Unnamed-code calculations at the PBE level supplied the volume per atom and density of the 14 crystals that contain palladium collected here. No calculation is behind the mean atomic mass. The formula of each crystal determines it.

| crystal | structure | mean atomic mass (u) | volume per atom (Å³) | density (g/cm³) |
|---|---|---|---|---|
| Pd3PtSi | P6/mmm | 108.5 | 20.71 | 8.7 |
| PdC | Cmcm | 59.2 | 11.53 | 8.5 |
| Pd2S | P6/mmm | 81.6 | 16.02 | 8.5 |
| CrPdN2 | R-3m | 46.6 | 10.36 | 7.5 |
| Al6NiPd5 | P4/mmm | 62.7 | 14.18 | 7.3 |
| TiCd3Pd | P6_3/mmc | 98.3 | 22.25 | 7.3 |
| PdIrSi4 | I4_1/amd | 68.5 | 15.86 | 7.2 |
| AgPdS2 | P4/mmm | 69.6 | 17.12 | 6.8 |
| PdB3 | Fm-3m | 34.7 | 8.99 | 6.4 |
| GaInPdSe2 | P4/mmm | 89.8 | 29.14 | 5.1 |
| PdB3 | P4_2/mcm | 34.7 | 11.74 | 4.9 |
| PdB6 | Pm-3 | 24.5 | 8.51 | 4.8 |
| Al3Pd | Immm | 46.8 | 17.70 | 4.4 |
| TiPdBr3 | P4mm | 78.8 | 29.82 | 4.4 |

No other crystal in the table reaches the volume per atom of TiPdBr3, 29.82 Å³, and none falls below that of PdB6, 8.51 Å³. In most rows, mean atomic mass and volume per atom move together: a higher mean atomic mass usually comes with a larger volume per atom. One pair that goes against it is Pd3PtSi and TiPdBr3. Although Pd3PtSi has the higher mean atomic mass, 108.5 u compared with 78.8 u, its volume per atom of 20.71 Å³ is smaller than the 29.82 Å³ of TiPdBr3. A mean volume per atom of 9.75 Å³ for the 3 crystals that contain boron stands against 18.61 Å³ for all the others.